# Young's modulus and elastic constant C12 of crystals of three elements

Below are Young's modulus and elastic constant C12 for 15 crystals of three elements. All values come from PBE calculations run in VASP 6.6.1.

| crystal | structure | Young's modulus (GPa) | C12 (GPa) |
|---|---|---|---|
| TaWC2 | P4/mmm | 510.4 | 322.7 |
| Ti3GaN4 | Pm-3m | 316.1 | 151.8 |
| TiMnCo2 | Heusler | 207.7 | 135.6 |
| MnNi2Sn | Heusler | 106.2 | 133.4 |
| HfCdO3 | R32 | 112.3 | 131.7 |
| TiCo2Sn | Heusler | 201.8 | 128.4 |
| Zr3Si3N8 | R3 | 150.3 | 117.3 |
| Zn2AlNi3 | P4/mmm | 131.6 | 115.3 |
| GaCd2Ni3 | P4/mmm | 113.5 | 107.7 |
| GaInS3 | R32 | 64.9 | 71.5 |
| Zn3CdSe4 | P3m1 | 58.5 | 39.2 |
| HgCdSe2 | R3m | 38.8 | 34.3 |
| MgHgSe2 | P-4m2 | 39.9 | 25.9 |
| ZnIn2Se4 | I-4 | 42.2 | 23.2 |
| Ga2HgSe4 | I-4 | 46.0 | 19.9 |

- For most crystals, the higher the Young's modulus, the higher the elastic constant C12.
- Zr3Si3N8 and MnNi2Sn go against this. Zr3Si3N8 has the higher Young's modulus (150.3 GPa against 106.2 GPa), yet its elastic constant C12, 117.3 GPa, is lower than that of MnNi2Sn, 133.4 GPa.
- The mean Young's modulus is 45.1 GPa among the 5 crystals that contain selenium and 191.5 GPa among the others.